### Computed lattice parameter b and lattice parameter a for crystals of space group Fmmm that contain nitrogen

We calculated the lattice parameter b and lattice parameter a of 7 crystals of space group Fmmm that contain nitrogen using PBEsol as implemented in VASP. The table below collects the values. No calculation was needed for the mean atomic mass, which followed from each formula.

<table>
<tr><th>crystal</th><th>mean atomic mass (u)</th><th>b (Å)</th><th>a (Å)</th></tr>
<tr><td>LaTaN2O</td><td>72.8</td><td>7.9735</td><td>7.856</td></tr>
<tr><td>TaSbN2O</td><td>69.3</td><td>8.0275</td><td>7.707</td></tr>
<tr><td>BaCo2CN</td><td>56.2</td><td>8.5945</td><td>8.544</td></tr>
<tr><td>TiTaN2O</td><td>54.6</td><td>7.5885</td><td>7.391</td></tr>
<tr><td>Sc3InN4</td><td>38.2</td><td>9.0791</td><td>6.369</td></tr>
<tr><td>Y2Sc4AlGaN8</td><td>35.4</td><td>9.2359</td><td>6.312</td></tr>
<tr><td>YSc2AlN4</td><td>32.7</td><td>9.0469</td><td>6.371</td></tr>
</table>

Where the mean atomic mass was higher, the lattice parameter a was usually larger too. The tendency did not hold for LaTaN2O and BaCo2CN. Although LaTaN2O had the higher mean atomic mass, 72.8 u against 56.2 u, its lattice parameter a was smaller (7.856 Å against 8.544 Å).